The maximum zone-centre phonon frequency without LO shift, mean nearest-neighbour distance, minimum optical phonon frequency and density of crystals that contain tellurium

The table lists the calculated maximum zone-centre phonon frequency without LO shift, mean nearest-neighbour distance, minimum optical phonon frequency and density of 6 crystals that contain tellurium, obtained at the r2SCAN+rVV10 level with VASP.

```
crystal,"max. phonon at Γ, no LO shift (cm⁻¹)",mean nearest-neighbour distance (Å),min. optical phonon at Γ (cm⁻¹),density (g/cm³)
InTe (P-6m2),206,2.82,16.87,5.60
ReTe2 (P6_3/mmc),225,2.69,21.05,9.25
GaInTe2 (R3m),249,2.69,41.55,5.51
Hf2TeSe2S (P3m1),297,2.66,20.55,7.24
MoTeS (R3m),416,2.52,163.35,6.63
Ga4TeSe3 (P3m1),306,2.47,14.62,5.13
```

Broadly, the crystals with the larger mean nearest-neighbour distances were those with the lower maximum zone-centre phonon frequencies without LO shift. Not every pair followed this tendency. MoTeS had the larger mean nearest-neighbour distance (2.52 Å against 2.47 Å for Ga4TeSe3), yet its maximum zone-centre phonon frequency without LO shift was higher: 416 cm⁻¹ against 306 cm⁻¹. No crystal in the table exceeded the mean nearest-neighbour distance of InTe, which came to 2.82 Å, and none fell below the 2.47 Å of Ga4TeSe3.